**Minimum direct gaps across crystals that contain bromine**

Here are minimum direct gaps for 8 crystals that contain bromine. None of these are measured. They were calculated with HSE06 in VASP. The crystal structures were relaxed beforehand with r2SCAN. Mean atomic mass comes from the formula alone. No calculation is needed.

| crystal | minimum direct gap (eV) | mean atomic mass (u) |
|---|---|---|
| CsPbBr3 (Pnma) | 3.87 | 115.96 |
| Tl2SnBr6 (Fm-3m) | 2.15 | 111.88 |
| CsSnBr3 (cubic perovskite) | 0.93 | 98.27 |
| AgBr (rock salt) | 3.78 | 93.89 |
| TiSnBr6 (Fm-3m) | 2.22 | 80.75 |
| K2IBr (P4/mmm) | 5.17 | 71.25 |
| Li2IBr (P4/mmm) | 5.51 | 55.17 |
| NaBr (rock salt) | 5.44 | 51.45 |

Crystals with a higher mean atomic mass mostly have a smaller minimum direct gap. Compare CsPbBr3 with CsSnBr3. CsPbBr3 has the higher mean atomic mass: 115.96 u against 98.27 u. Its minimum direct gap is larger, though: 3.87 eV against 0.93 eV.